Here the surface energy and mean nearest-neighbour distance of 10 films that contain oxygen are shown. Each value was calculated in UPET 0.3.1, with PET-OMAD-S as the method.

```
crystal         crystal structure    film  surface energy (J/m²)  mean nearest-neighbour distance (Å)
YOF(0001)                    R-3m  12.5 Å                    1.1                               2.2891
CdBiBrO2(010)              P2_1/m   4.2 Å                    0.4                               2.2074
Na2PtO2(010)                 Immm   4.6 Å                    0.6                               2.1209
Zn3CdO4(11-20)               P3m1   5.0 Å                    0.9                               1.9232
LuNbO4(110)              I4_1/amd   5.0 Å                    0.5                               1.8975
TaNbO5(010)                P2_1/m   7.7 Å                    0.7                               1.8691
GeO2(101)                  rutile  12.1 Å                    1.6                               1.8311
YVO4(110)                I4_1/amd   5.0 Å                    0.8                               1.7932
LiO(11-20)               P6_3/mmc   7.9 Å                    1.0                               1.7303
SnSiO4(100)                   I-4   5.3 Å                    0.6                               1.7052
```

A clear link between surface energy and mean nearest-neighbour distance is not apparent in this set of crystals. For GeO2(101), the surface energy is highest in the table, at 1.6 J/m². For CdBiBrO2(010), it is lowest, at 0.4 J/m².